Volume per atom and bulk modulus of crystals of space group P4/mmm

The values in the following table, the volume per atom and bulk modulus of 8 crystals of space group P4/mmm, were obtained from vdW-DF-cx calculations in SIESTA 5.4.2.

```
crystal,volume per atom (Å³),bulk modulus (GPa)
TiVN2,9.03,307.94
Sc2AlGaN4,10.36,207.08
Sc2AlInN4,11.15,191.73
TiPbSeO2,16.38,115.85
Na2BrF,21.46,27.42
Al2TeS,21.82,62.71
YPbPS,24.12,76.18
YPbPTe,28.17,63.89
```

The bulk modulus and the volume per atom largely run against each other: a higher bulk modulus usually comes with a smaller volume per atom. YPbPS and Na2BrF provide a counterexample. The bulk modulus of YPbPS is higher (76.18 GPa against 27.42 GPa), but the volume per atom of YPbPS is larger (24.12 Å³ against 21.46 Å³). Averaged over the 3 crystals that contain nitrogen, the volume per atom comes to 10.18 Å³. For the remaining crystals the mean is 22.39 Å³. The volume per atom ranges from 9.03 Å³ for TiVN2 up to 28.17 Å³ for YPbPTe.

The calculations treat all candidates alike, but they do not show whether each can be made, and some of these crystals are purely hypothetical.